Table of density, elastic constant C44 and Debye temperature for crystals that contain yttrium

The table lists density, elastic constant C44 and Debye temperature for 12 crystals that contain yttrium. I calculated every value with PET-OMat-S+D3(BJ), running UPET.

```
crystal     structure  density (g/cm³)  C44 (GPa)  elastic Debye temperature (K)
YScIn2N4         P4mm            6.789        117                          559.5
Y2InN3          P-3m1            6.715         85                          517.9
LuY2Ni3Sb3       P3m1            8.147         78                          354.9
YGa2InN4          I-4            5.937         75                          405.0
YScGa2N4          I-4            5.007         74                          412.3
Y2Ni2SiTe         R3m            6.464         69                          359.7
YScN2           P-4m2            4.182         57                          393.6
Y2MgS4         spinel            3.258         33                          313.6
Y2ZnS4         spinel            3.817         32                          315.3
YScB2S6           R-3            2.876         30                          383.3
YGaN2           P-4m2            5.303         21                          345.6
Cs2NaYCl6       Fm-3m            3.180          9                          195.4
```

Crystals with a higher Debye temperature mostly have a higher elastic constant C44 as well, though not in every case. Compare YScN2 with LuY2Ni3Sb3. The Debye temperature of YScN2 is higher (393.6 K against 354.9 K), and still its elastic constant C44 of 57 GPa is lower than that of LuY2Ni3Sb3, which is 78 GPa. Another case is YScB2S6, which has a higher Debye temperature than Y2MgS4 (383.3 K vs. 313.6 K) and still ends up with a lower elastic constant C44: 30 GPa, compared with 33 GPa for Y2MgS4. Looking at Debye temperature, YScIn2N4 comes out highest at 559.5 K and Cs2NaYCl6 lowest at 195.4 K. One caveat: calculations like these can't show that every crystal here can be made, and some exist only on paper.